## Progress table: density of states near the Fermi level and distance to the site's neighbours of point defects in crystals that contain germanium

The table below lists the density of states near the Fermi level and distance to the site's neighbours I have calculated so far for 12 point defects in crystals that contain germanium, using PBE in the unnamed code.

| crystal | crystal structure | defect | DOS within 0.4 eV of the Fermi level (states/eV per atom) | mean distance to neighbours (Å) |
|---|---|---|---|---|
| SiGe5Sn4 | Imm2 | 5% Sb | 0.13 | 2.6932 |
| Si6GeC5 | Cm | 8.33% Ga | 0.06 | 1.9908 |
| GePb3C2 | P3m1 | 25% B | 0.27 | 2.3784 |
| Ge3C | P2/m | 25% P | 0.22 | 1.8374 |
| Ta2SiGe | Imm2 | Bi-doped, cell of 32 atoms | 0.44 | 2.9908 |
| WMoSi3Ge | Amm2 | Cu-doped, cell of 36 atoms | 0.26 | 2.6235 |
| Ni3PdSi2Ge2 | Pm | 12.5% Bi | 0.34 | 2.7591 |
| Si2GeSn | P3m1 | 12.5% Ga | 0.14 | 2.5080 |
| Ni6Pt2Si7Ge | Pm | 8.33% Al | 0.37 | 2.6184 |
| Ti3TaSi3Ge | Pmm2 | Ga-doped, cell of 32 atoms | 0.60 | 2.8024 |
| Ge2Sn3C | P3m1 | Al-doped, cell of 24 atoms | 0.18 | 2.4572 |
| Co3PtSi3Ge | R3 | 8.33% Ga | 0.46 | 2.7113 |

As far as I can see, the distance to the site's neighbours tends to follow the density of states near the Fermi level: where the density of states near the Fermi level is higher, the distance to the site's neighbours is usually larger too. I note an exception in GePb3C2 with 25% B compared with SiGe5Sn4 with 5% Sb: its density of states near the Fermi level is higher (0.27 states/eV per atom versus 0.13 states/eV per atom), while its distance to the site's neighbours is smaller (2.3784 Å versus 2.6932 Å). I split the table: the mean density of states near the Fermi level is 0.15 states/eV per atom for the 3 crystals that contain tin and 0.34 states/eV per atom for the remaining ones. The density of states near the Fermi level ranges from 0.06 states/eV per atom for Si6GeC5 with 8.33% Ga to 0.60 states/eV per atom for Ga-doped Ti3TaSi3Ge.